**Basal-plane phonon-limited resistivity at 300 K, electron–phonon coupling constant, basal-plane Drude plasma energy and density calculated for crystals of space group P3m1**

Calculations with PBEsol in the unnamed code provided the basal-plane phonon-limited resistivity at 300 K, electron–phonon coupling constant, basal-plane Drude plasma energy and density of the 10 crystals of space group P3m1 listed here.

\begin{tabular}{lrrrr}
\hline
crystal & basal-plane phonon-limited resistivity at 300 K (μΩ cm) & electron–phonon coupling λ & basal-plane Drude plasma energy (eV) & density (g/cm³) \\
\hline
Al3NiPt & 5 & 0.15 & 5.76 & 7.5 \\
Al3CuIr & 7 & 0.18 & 5.56 & 7.4 \\
WMoSiGe & 22 & 0.22 & 3.25 & 10.5 \\
GaNiCu & 10 & 0.26 & 5.54 & 8.8 \\
Zr2HfC2N & 10 & 0.29 & 5.65 & 9.0 \\
Ta2VMoC2 & 21 & 0.34 & 3.97 & 11.8 \\
NiCuRu & 12 & 0.37 & 6.46 & 10.4 \\
TaSiC2 & 71 & 0.93 & 3.78 & 8.0 \\
TaMoN & 37 & 1.32 & 6.36 & 12.7 \\
TaWMoN3 & 49 & 1.49 & 5.84 & 13.6 \\
\hline
\end{tabular}

In general, the electron–phonon coupling constant is larger where the density is higher. WMoSiGe does not follow this tendency: its density is higher than that of TaSiC2 (10.5 g/cm³ compared with 8.0 g/cm³), yet its electron–phonon coupling constant is smaller (0.22 compared with 0.93). Of the crystals in the table, 4 contain molybdenum. Their mean density is 12.2 g/cm³, while the others average 8.5 g/cm³.

Whether every crystal listed here can be synthesized is not established by these calculations. Some are known only as hypothetical structures.